# Band gap and effective electron mass of crystals of space group R3m that contain sulfur

This table holds calculated band gap and effective electron mass for 17 crystals of space group R3m that contain sulfur. The method was r2SCAN, and the program VASP 6.6.1. Structural relaxation had been carried out earlier with PBE, not with the method of these calculations.

```
crystal     band gap (eV)  electron mass (mₑ)
LaTlSeS               2.2                1.01
Pb2SeS                0.9                0.48
Zn2Cd3SeS4            1.1                0.15
Zn3PbS4               1.1                0.72
MgZn4S5               2.7                0.21
Mg5SeS4               3.3                0.26
Zn5SeS4               2.0                0.18
Tl3S3N                0.4                0.62
CuSbSO                0.8                0.60
Ge3PbSe3S             0.6                0.29
Mg2Cd3SeS4            1.4                0.20
Cd3Hg2SeS4            0.4                0.06
Al2CS                 1.2                0.33
Zn4SnS5               1.8                0.58
Zn4HgS5               1.2                0.17
LuTlSeS               1.4                0.87
Mg3PbS4               1.8                0.83
```

The 4 crystals that contain magnesium have a mean band gap of 2.3 eV. The others have a mean of 1.2 eV. The values of the effective electron mass and of the band gap appear unrelated in this table.